We compute the volume per atom and formation energy of 21 crystals of space group Pm-3m with PBEsol, using the unnamed plane-wave code, and collect the results in the table.

```
crystal	volume per atom (Å³)	formation energy (eV/atom)
Hf3TaC4	11.840	-0.94
Ni3AgN	10.701	-0.04
Zr3SnO8	10.888	-2.95
GaCd3N	18.780	0.49
Ti3TaC4	10.186	-0.92
CoRu2Sn	14.233	0.20
LaGa6	28.063	0.28
Hf4C3N	12.023	-1.28
ZrV3N4	9.443	-1.22
Cd8CuPt3	20.737	-0.09
TaMo3C4	10.363	-0.11
CoPd3Si8	14.831	-0.37
CeB6	9.776	-0.50
Y3CdN	21.690	-0.95
BaSr3O4	17.886	-2.72
Sc3GaO	15.918	-1.62
Zr3TaC4	12.191	-0.88
Ca3PbF8	14.246	-3.53
Zr4AsN3	13.978	-1.23
Zn4Se3S	17.701	-0.43
Zr3WN4	11.268	-1.43
```

The volume per atom ranges from 9.443 Å³ for ZrV3N4 to 28.063 Å³ for LaGa6. We find no clear link between the volume per atom and the formation energy in this set. Despite a similar volume per atom, 17.886 Å³ for BaSr3O4 and 17.701 Å³ for Zn4Se3S, the two differ clearly in the formation energy: -2.72 eV/atom against -0.43 eV/atom.